For 6 crystals of three elements we calculated the volume per atom and formation energy with r2SCAN+rVV10, using VASP, and the results are collected in the table below.

| crystal | structure | volume per atom (Å³) | formation energy (eV/atom) |
|---|---|---|---|
| NaTiO3 | P4mm | 12.788 | −2.4198 |
| Si3SnO6 | R-3 | 12.769 | −1.8716 |
| CdGeO2 | P4/nmm | 14.280 | −0.9443 |
| MoSeS | Pm | 19.651 | −0.7687 |
| Ge8Se7S | Pm | 23.402 | −0.2254 |
| B3SbN2 | P-6m2 | 14.350 | 1.4601 |

As a rule, though not in every case, the crystals with a larger volume per atom are also those with a higher formation energy. NaTiO3 and Si3SnO6 go against this tendency: with a volume per atom of 12.788 Å³, NaTiO3 exceeds Si3SnO6 (12.769 Å³) in this respect, yet its formation energy, −2.4198 eV/atom, is lower than that of Si3SnO6, −1.8716 eV/atom. The highest formation energy in the table belongs to B3SbN2, at 1.4601 eV/atom, while NaTiO3 has the lowest, at −2.4198 eV/atom.